**Results for films with (0001) faces: work function and mean nearest-neighbour distance**

For 12 films with (0001) faces, the work function and mean nearest-neighbour distance were computed with CP2K 2026.2 using PBEsol. The values are collected in the table below.

```
crystal          crystal structure                     film  work function (eV)  mean nearest-neighbour distance (Å)
RhRu(0001)                       –   9 Å, Rh at the surface                 5.4                               2.6103
Ru(0001)                       hcp                   17.2 Å                 5.2                               2.6119
RuMo(0001)                       –   9 Å, Mo at the surface                 5.2                               2.6258
TaNbGe4(0001)                    –   9 Å, Nb at the surface                 4.5                               2.6355
Ti(0001)                    P6/mmm                   13.2 Å                 3.5                               2.6787
AlIn2Ag2(0001)                   –  12 Å, Al at the surface                 4.3                               2.8045
Te(0001)                    P3_121                    8.0 Å                 4.7                               2.8436
In2Ag2Sn(0001)                   –  12 Å, Sn at the surface                 4.0                               2.8472
In2Ag2Sb(0001)                   –  12 Å, Sb at the surface                 4.2                               2.8481
Hf(0001)                       hcp                    7.5 Å                 4.4                               3.0226
In3Cd(0001)               P6_3/mmc                    5.4 Å                 4.0                               3.2372
Ba5Sn6Pb9(0001)                  –  14 Å, Sn at the surface                 3.3                               3.3692
```

The work function ranges from 3.3 eV for Ba5Sn6Pb9(0001) to 5.4 eV for RhRu(0001). Where the work function is larger, the mean nearest-neighbour distance is usually smaller. Counter to this trend, the work function of Hf(0001) (4.4 eV) is larger than that of Ti(0001) (3.5 eV), and yet the mean nearest-neighbour distance of Hf(0001) (3.0226 Å) is larger than that of Ti(0001) (2.6787 Å). A mean work function of 5.3 eV holds for the 3 crystals that contain ruthenium, and one of 4.1 eV for all other entries.